# The distance to the site's neighbours, change in volume per atom and density of states near the Fermi level of point defects in crystals that contain sulfur

Below are calculated values for 6 point defects in crystals that contain sulfur. The table gives the distance to the site's neighbours, change in volume per atom and density of states near the Fermi level, computed with r2SCAN in the unnamed code.

```
crystal     crystal structure                     defect  mean distance to neighbours (Å)  change in volume (%)  DOS within 0.4 eV of the Fermi level (states/eV per atom)
Sn4Te2SeS5                 Cm                    16.7% I                             3.18                   0.3                                                      0.120
BaMo6S8                   R-3                   8.33% Bi                             2.95                   4.0                                                      0.314
ScS                 rock salt                   12.5% Se                             2.76                   2.2                                                      0.487
NiS                       R3m                   6.67% Cu                             2.42                   0.9                                                      0.508
Pd4S                  P-42_1c  O-doped, cell of 40 atoms                             2.40                  −0.8                                                      0.590
ReMoTe2S2                Imm2  W-doped, cell of 24 atoms                             2.34                   0.0                                                      0.387
```

- The largest distance to the site's neighbours belongs to Sn4Te2SeS5 with 16.7% I, at 3.18 Å. The smallest belongs to W-doped ReMoTe2S2, at 2.34 Å.
- As a tendency, the density of states near the Fermi level is lower in crystals whose distance to the site's neighbours is larger.
- An exception to the trend: NiS with 6.67% Cu has a larger distance to the site's neighbours than W-doped ReMoTe2S2 (2.42 Å against 2.34 Å), but a higher density of states near the Fermi level (0.508 states/eV per atom against 0.387 states/eV per atom).